### Bulk modulus and refractive index of crystals that contain oxygen

Each row of the table belongs to one of 9 crystals that contain oxygen and gives bulk modulus and refractive index, calculated with PBE in VASP 6.6.1.

```
crystal    structure  bulk modulus (GPa)  long-wavelength refractive index
TiO2          rutile               207.6                              2.81
Sr2Ta2O7       Fd-3m               153.2                              2.23
PbSbAsO6        P312               102.8                              2.13
YNbSi2O8       I-4m2               191.0                              2.12
LiTaO3           R-3                84.2                              2.03
MgHfO3          C2/m                96.3                              1.90
BaBe3O4        P-62c               132.3                              1.83
CsKSnH6O6         R3                25.8                              1.66
SiO2        P4_12_12                14.8                              1.49
```

Of the crystals in the table, TiO2 has the highest refractive index, 2.81, and SiO2 the lowest refractive index, 1.49. As a rule, a higher refractive index goes with a higher bulk modulus in this table. Against the trend, the bulk modulus of LiTaO3 (84.2 GPa) is lower than that of BaBe3O4 (132.3 GPa), even though the refractive index of LiTaO3 is higher, 2.03 against 1.83. With a refractive index of 2.13 and 2.12, PbSbAsO6 and YNbSi2O8 are close, but their bulk modulus differs clearly, 102.8 GPa against 191.0 GPa.